## Elastic constant C12 and mean nearest-neighbour distance across crystals of four elements

Table entries give the elastic constant C12 and mean nearest-neighbour distance for 8 crystals of four elements. These values come from SevenNet-0 calculations carried out in SevenNet. The calculations leave open whether all of these crystals can be made. Some exist only on paper.

```
crystal,structure,C12 (GPa),mean nearest-neighbour distance (Å)
ZrHfCO,P4/mmm,235.0,2.3051
TiCo2RuSi4,R-3m,157.3,2.4082
CoNiRu2Si8,R-3m,141.5,2.3495
AlB4As4N,R3m,97.2,1.9513
Ba4HfSn3O12,Im-3m,85.4,2.2681
LaYNi2O6,P4/mmm,81.8,2.0553
MgAg2SiS4,I-4,46.3,2.3036
Sr2ZrTiS6,P-3m1,35.3,2.5912
```

The mean nearest-neighbour distance ranges from 1.9513 Å for AlB4As4N to 2.5912 Å for Sr2ZrTiS6. In this table, the mean nearest-neighbour distance and the elastic constant C12 show no clear relation.